Below you'll find the minimum direct gaps of 7 crystals of space group Cm. Everything was calculated in CP2K 2026.2 at the PBE+D4 level. All structures had already been relaxed with PBE before these calculations. The mean atomic mass is fixed by the formula alone and isn't an output of the calculations.

| crystal | minimum direct gap (eV) | mean atomic mass (u) |
|---|---|---|
| Al2Ga5InAs8 | 0.2 | 70 |
| Al6SbAsP4 | 0.8 | 40 |
| Al2Ga5InP8 | 1.2 | 48 |
| Ga3InO6 | 1.6 | 42 |
| Al2Ga5InN8 | 1.6 | 39 |
| ZnCdHg2S4 | 0.3 | 88 |
| AlGa3AsP3 | 1.5 | 50 |

Here's a series where only one element changes down the group: Al2Ga5InN8 1.6 eV, Al2Ga5InP8 1.2 eV, Al2Ga5InAs8 0.2 eV. Minimum direct gap goes down at each step. Crystals with a larger minimum direct gap mostly have a lower mean atomic mass. It doesn't hold for AlGa3AsP3 compared with Al6SbAsP4. Its minimum direct gap is larger (1.5 eV against 0.8 eV), yet its mean atomic mass, at 50 u, is higher than that of Al6SbAsP4, at 40 u.

One caveat: whether all of these crystals can be made is not something this kind of calculation shows, and some exist only on paper.